## A look at density of states near the Fermi level, change in volume per atom and substitution energy in niobium-doped crystals

None of the numbers below were measured. The density of states near the Fermi level, change in volume per atom and substitution energy of these 9 niobium-doped crystals were calculated with rev-vdW-DF2 in VASP.

| crystal | crystal structure | defect | DOS within 0.4 eV of the Fermi level (states/eV per atom) | change in volume (%) | substitution energy (eV) |
|---|---|---|---|---|---|
| TiPbSe2S2 | P3m1 | Nb-doped, cell of 24 atoms | 0.45 | 0.0 | -3.406 |
| WSnSe4 | P-6m2 | Nb-doped, cell of 24 atoms | 0.37 | -0.4 | -1.490 |
| HfVS4 | P-3m1 | Nb-doped, cell of 24 atoms | 0.37 | 1.9 | -0.778 |
| Pt4Se5S3 | P3m1 | Nb-doped, cell of 36 atoms | 0.24 | 2.0 | -0.689 |
| ZrTaTe4 | P-3m1 | Nb-doped, cell of 24 atoms | 0.51 | -0.3 | -0.359 |
| PtSe2 | CdI2 type | Nb-doped, cell of 27 atoms | 0.32 | 2.2 | -0.353 |
| HfVTe4 | P2/m | Nb-doped, cell of 24 atoms | 0.58 | 0.7 | -0.321 |
| HfTaSe4 | P-3m1 | Nb-doped, cell of 24 atoms | 0.36 | 0.0 | -0.179 |
| TiTe2 | CdI2 type | Nb-doped, cell of 27 atoms | 0.57 | -0.1 | 0.966 |

In this table, substitution energy and density of states near the Fermi level show no clear connection. The defect energies are for neutral defects, with atoms exchanged with the pure elements.